We calculate the band gap, formation energy, static permittivity and mean nearest-neighbour distance of 10 crystals that contain oxygen with r2SCAN, using the unnamed code, and collect the results below.

\begin{tabular}{lrrrr}
\hline
crystal & band gap (eV) & formation energy (eV/atom) & static relative permittivity & mean nearest-neighbour distance (Å) \\
\hline
MgAl2O4 (R3m) & 5.492 & -3.2083 & 8.29 & 1.86 \\
ThZr2O6 (C2/m) & 5.019 & -3.8261 & 18.12 & 2.07 \\
RbReO4 (I4\_1/a) & 4.738 & -2.0515 & 4.84 & 1.93 \\
Zr3SnO8 (I-42m) & 4.455 & -3.2242 & 66.01 & 2.04 \\
YNbO4 (I4\_1/a) & 4.362 & -3.4674 & 18.62 & 1.95 \\
MgAlGaO4 (Cm) & 3.983 & -2.7966 & 9.06 & 1.90 \\
MgGa2O4 (R3m) & 3.309 & -2.3600 & 10.04 & 1.93 \\
SnO2 (P3\_221) & 2.404 & -1.4493 & 7.50 & 1.95 \\
MgZnO2 (R3m) & 1.991 & -2.2271 & 7.12 & 1.97 \\
Na2BiSbO4 (C2) & 1.525 & -1.5484 & 17.48 & 2.11 \\
\hline
\end{tabular}

At 66.01, the static permittivity of Zr3SnO8 is the highest in the set. RbReO4 has the lowest, 4.84. The formation energy and the static permittivity mostly move in opposite directions across the table. Na2BiSbO4 and MgAl2O4 go the other way. Na2BiSbO4 has the higher formation energy, -1.5484 eV/atom against -3.2083 eV/atom, and still its static permittivity is higher, 17.48 against 8.29. MgAl2O4 and Zr3SnO8 share almost the same formation energy (-3.2083 eV/atom, -3.2242 eV/atom) and still differ clearly in static permittivity (8.29, 66.01).